Below are volume per atom, density and formation energy of 15 crystals that contain bromine, all computed with LDA using CP2K.

```
crystal       structure  volume per atom (Å³)  density (g/cm³)  formation energy (eV/atom)
Cs2In2Br3Cl3       Fmm2                 32.72             4.27                      -1.615
Cs2Tl2Br3Cl3       Fmm2                 34.27             4.95                      -1.474
Rb2Ge2Br3Cl3      P-4m2                 28.76             3.82                      -1.429
K2Ge2Br3Cl3       P-4m2                 28.45             3.32                      -1.381
MgCdI2Br2          Pmm2                 33.94             4.49                      -1.223
CdGeBr2O2          Pmm2                 18.09             5.77                      -1.208
Sn2BrNF4           Pmmm                 20.57             4.11                      -1.165
Cd2IBr3           P-6m2                 34.91             4.69                      -0.831
Bi4BrNO4           C2/m                 17.65             9.35                      -0.791
Zn2PBr              R3m                 22.32             4.49                      -0.482
Ga2BrN            P-6m2                 20.29             4.77                      -0.380
ZnHgAsBr            R3m                 27.71             6.30                      -0.269
MoSbBr            P-6m2                 21.42             7.69                       0.021
Mn2SbBr             R3m                 21.23             6.09                       0.037
MoBiBr            P-6m2                 22.65             9.40                       0.134
```

The density spans from 3.32 g/cm³ for K2Ge2Br3Cl3 to 9.40 g/cm³ for MoBiBr. Broadly, a crystal with a higher formation energy also has a higher density.

This does not hold for Sn2BrNF4 and Cs2Tl2Br3Cl3. Although Sn2BrNF4 has the higher formation energy (-1.165 eV/atom against -1.474 eV/atom), its density of 4.11 g/cm³ is lower than the 4.95 g/cm³ of Cs2Tl2Br3Cl3. Averaged over the 4 crystals that contain chlorine, the density is 4.09 g/cm³. For the rest it is 6.10 g/cm³.